Below are electron affinity, minimum direct gap and mean nearest-neighbour distance of 9 sheets that contain tellurium. All values were calculated with r2SCAN+D3(BJ) in the unnamed plane-wave code.

```
crystal                     form  electron affinity (eV)  minimum direct gap (eV)  mean nearest-neighbour distance (Å)
Al2GaTe3                2 layers                    3.26                    1.958                                 2.57
ThTe2I2             single layer                    3.96                    1.791                                 3.00
InTe        parallel, Te over Te                    3.83                    1.666                                 2.81
Mo5Te2Se8               2 layers                    3.92                    1.418                                 2.55
ZrHf2Te2S4              2 layers                    5.07                    1.208                                 2.61
GeBiTe3                 2 layers                    4.23                    1.177                                 2.67
Bi2Sb4Te9           single layer                    4.24                    1.107                                 3.03
Bi2TeSe2                2 layers                    4.72                    1.102                                 2.94
ZrHfTeS3            single layer                    5.06                    0.320                                 2.60
```

Between the mean nearest-neighbour distance and the electron affinity of these crystals no clear connection appears. The largest mean nearest-neighbour distance belongs to Bi2Sb4Te9 (3.03 Å), the smallest to Mo5Te2Se8 (2.55 Å).